Crystals of space group Pm-3m: densities

The densities listed here for 10 crystals of space group Pm-3m are calculated values. We obtained them with PBE in VASP. The mean atomic mass is included for reference. It follows from the formula and involves no calculation of the crystal.

| crystal | density (g/cm³) | mean atomic mass (u) |
|---|---|---|
| Li3SeF | 3.10 | 23.8 |
| Ti2B3 | 3.47 | 25.6 |
| Si4Cl | 2.34 | 29.6 |
| K3Ca3Se | 1.44 | 45.2 |
| GaIn3P4 | 5.49 | 67.3 |
| Sr3RhP | 3.84 | 79.3 |
| Sb8H | 6.73 | 108.3 |
| W2Ge3 | 8.75 | 117.1 |
| PdPt3Ru | 12.44 | 158.5 |
| Hf3ZnIr | 12.04 | 158.6 |

The highest density here is that of PdPt3Ru, 12.44 g/cm³, and the lowest is that of K3Ca3Se, 1.44 g/cm³. Across the table, a higher mean atomic mass tends to go with a higher density. K3Ca3Se and Li3SeF are an example where the tendency fails: the mean atomic mass of K3Ca3Se is higher (45.2 u against 23.8 u), and still its density, 1.44 g/cm³, is lower than the 3.10 g/cm³ found for Li3SeF. Although its atoms are heavier, K3Ca3Se is the less dense of the two. This is because the volume per atom of K3Ca3Se is 52.2 Å³, compared with 12.7 Å³ for Li3SeF. Volumes calculated with PBE tend to be a little larger than measured, which makes the densities slightly too low.